### The net spin moment per atom and volume per atom of crystals of space group Imm2

For 10 crystals of space group Imm2, the net spin moment per atom and volume per atom were calculated with PBEsol using the unnamed plane-wave code, and the results are gathered in the following table.

| crystal | net moment per atom (μB) | volume per atom (Å³) |
|---|---|---|
| VSi4C5 | 0.098 | 10.601 |
| Al2Co3GeO8 | 0.108 | 9.576 |
| Zn2CuO3 | 0.144 | 11.593 |
| SrHfTi2O6 | 0.200 | 11.571 |
| Ta2NbMnO8 | 0.336 | 11.543 |
| NbV2WO8 | 0.343 | 10.634 |
| KCrSbO3 | 0.473 | 14.593 |
| KYCrO3 | 0.514 | 13.155 |
| MnCoSn2 | 0.652 | 17.225 |
| Mn3FeNiPd3 | 2.008 | 13.458 |

The largest volume per atom in the table is found for MnCoSn2, namely 17.225 Å³, and the smallest for Al2Co3GeO8, namely 9.576 Å³. In most cases, a crystal whose volume per atom is larger than that of another also has the larger net spin moment per atom of the two, though some pairs depart from this pattern.

An exception can be seen in Zn2CuO3 compared with NbV2WO8, since Zn2CuO3 has a larger volume per atom (11.593 Å³ as opposed to 10.634 Å³) but a smaller net spin moment per atom (0.144 μB as opposed to 0.343 μB). Taken as a group, the 3 crystals that contain manganese show a mean volume per atom of 14.075 Å³, compared with 11.675 Å³ for the others.